### Summary of mean nearest-neighbour distance and maximum zone-centre phonon frequency without LO shift for crystals of two elements

The following table gives mean nearest-neighbour distance and maximum zone-centre phonon frequency without LO shift for 16 crystals of two elements. These are calculated values, obtained with the unnamed code at the r2SCAN level.

```
crystal              mean nearest-neighbour distance (Å)  max. phonon at Γ, no LO shift (cm⁻¹)
SrC2 (I4/mmm)                                       1.76                                1906.9
TiO2 (P3_221)                                       1.81                                 989.5
ReO3 (P6_322)                                       1.89                                 916.3
In2O3 (Ia-3)                                        2.14                                 619.9
Si3Ge (P2_1/m)                                      2.37                                 503.6
ZrS2 (P4_2/nmc)                                     2.54                                 379.3
Al5Ag (P2/m)                                        2.81                                 332.3
Ti2Pd (I4/mmm)                                      2.73                                 316.6
Sc2Al (P6_3/mmc)                                    2.91                                 309.4
MgTe (NiAs type)                                    2.97                                 307.4
FeSb2 (Pnnm)                                        2.57                                 288.3
TiGe (zinc blende)                                  2.52                                 259.5
ScAu2 (cubic Laves)                                 2.90                                 231.7
AgPt3 (Cu3Au type)                                  2.81                                 197.9
BaPb2 (CdI2 type)                                   3.25                                 106.0
InSb (CsCl type)                                    3.27                                  68.0
```

Crystals whose maximum zone-centre phonon frequency without LO shift is higher mostly show a smaller mean nearest-neighbour distance. Compare Al5Ag with TiGe: maximum zone-centre phonon frequency without LO shift 332.3 cm⁻¹ against 259.5 cm⁻¹, mean nearest-neighbour distance 2.81 Å against 2.52 Å. Here the higher maximum zone-centre phonon frequency without LO shift comes with a larger mean nearest-neighbour distance, contrary to the tendency. At the top of the range for mean nearest-neighbour distance is InSb, with 3.27 Å. At the bottom is SrC2, with 1.76 Å.